## A table of elemental crystals: Debye temperature, density of states near the Fermi level and Young's modulus

What follows is a set of 19 elemental crystals, with the Debye temperature, density of states near the Fermi level and Young's modulus of each worked out by calculation with r2SCAN in the unnamed code.

```
crystal        elastic Debye temperature (K)  DOS within 0.2 eV of the Fermi level (states/eV per atom)  Young's modulus (GPa)
Be (hcp)                             1514.32                                                        0.1                 342.22
Cr (bcc)                              635.07                                                        0.6                 361.59
Co (Fd-3m)                            489.88                                                        0.8                 246.25
Os (hcp)                              482.95                                                        0.6                 692.11
Al (hcp)                              435.91                                                        0.4                  81.31
Ti (fcc)                              380.96                                                        1.6                 105.03
Cu (fcc)                              370.69                                                        0.3                 154.51
Nb (Fd-3m)                            304.67                                                        1.0                 131.46
Pd (Fd-3m)                            292.38                                                        1.3                 145.23
Sc (fcc)                              280.49                                                        1.9                  48.28
Hf (P6/mmm)                           267.95                                                        0.7                 172.89
Ag (hcp)                              221.39                                                        0.3                  82.32
Ag (P6_3/mmc)                         220.52                                                        0.3                  81.82
Sn (diamond)                          214.05                                                        0.0                  63.13
Sn (R-3)                              208.32                                                        0.1                  61.71
Y (fcc)                               205.57                                                        1.7                  45.75
Sb (bcc)                              198.30                                                        0.6                  63.53
Lu (hcp)                              186.93                                                        1.6                  74.90
Na (hcp)                              169.20                                                        0.5                   7.77
```

Knowing the density of states near the Fermi level of a crystal in this table tells one little about its Young's modulus.